**Crystals of space group I-4m2, calculated mean nearest-neighbour distance and density**

The table below lists the mean nearest-neighbour distance and density of 11 crystals of space group I-4m2, calculated with SevenNet-l3i5 in SevenNet. Calculations of this kind do not show whether all of these crystals can be made, and some of them exist only on paper.

| crystal | mean nearest-neighbour distance (Å) | density (g/cm³) |
|---|---|---|
| Ti2Al3N3O4 | 1.9425 | 3.5 |
| TaAlO4 | 1.9527 | 6.4 |
| Al2Ga3As5 | 2.4875 | 4.5 |
| In3Sb2As | 2.7910 | 5.4 |
| Sc2SnTe4 | 2.9165 | 5.4 |
| Zr2SiGeO8 | 1.7794 | 4.8 |
| LaTaO4 | 2.0521 | 6.5 |
| YTaSi2O8 | 1.7325 | 5.5 |
| YNbO4 | 2.0400 | 4.5 |
| HfTi2GeO8 | 1.8441 | 5.6 |
| SiSn | 2.7992 | 5.5 |

Sorting the crystals by mean nearest-neighbour distance did not bring the density into any clear order.